## Calculated transverse speed of sound, longitudinal speed of sound, band gap and Young's modulus of crystals of two elements

This table holds the transverse speed of sound, longitudinal speed of sound, band gap and Young's modulus that I calculated for 17 crystals of two elements. The calculations were done with PBE+D3(BJ) in CP2K.

```
crystal,transverse speed of sound (km/s),longitudinal speed of sound (km/s),band gap (eV),Young's modulus (GPa)
AlN (NiAs type),6.954,11.2,4.924,466
GaP (zinc blende),3.569,6.1,1.625,130
AlAs (Pa-3),3.296,5.7,0.395,110
InN (zinc blende),2.746,5.4,0.000,134
InP (wurtzite),2.569,4.7,0.599,79
BaCl2 (P-62m),1.989,3.8,4.696,40
SnSe2 (Fd-3m),1.974,3.4,0.151,55
Ba3Si2 (P4_32_12),1.919,3.5,0.402,45
BaCl2 (fluorite),1.880,3.7,5.431,32
InSb (wurtzite),1.858,3.5,0.000,50
BaCl2 (Pnma),1.805,3.5,5.326,33
RbCl (rock salt),1.748,3.2,4.887,22
CdS (NiAs type),1.614,4.1,0.563,43
CdSe (zinc blende),1.596,3.6,0.547,38
CdSe (NiAs type),1.466,3.6,0.000,41
InBi (zinc blende),1.421,2.8,0.000,37
AgBr (zinc blende),0.593,2.6,0.982,5
```

On the whole, a higher transverse speed of sound goes with a higher Young's modulus in this table. BaCl2 (fluorite) and CdSe (NiAs type) are an exception. BaCl2 (fluorite) has the higher transverse speed of sound (1.880 km/s against 1.466 km/s). Yet its Young's modulus is lower, at 32 GPa against 41 GPa. Likewise, BaCl2 (P-62m) does not follow the tendency when compared with InSb. With 1.989 km/s it has the higher transverse speed of sound (against 1.858 km/s for InSb), while its Young's modulus is lower than that of InSb, at 40 GPa versus 50 GPa. Of all the crystals, AlN has the highest transverse speed of sound, at 6.954 km/s, and AgBr has the lowest, at 0.593 km/s.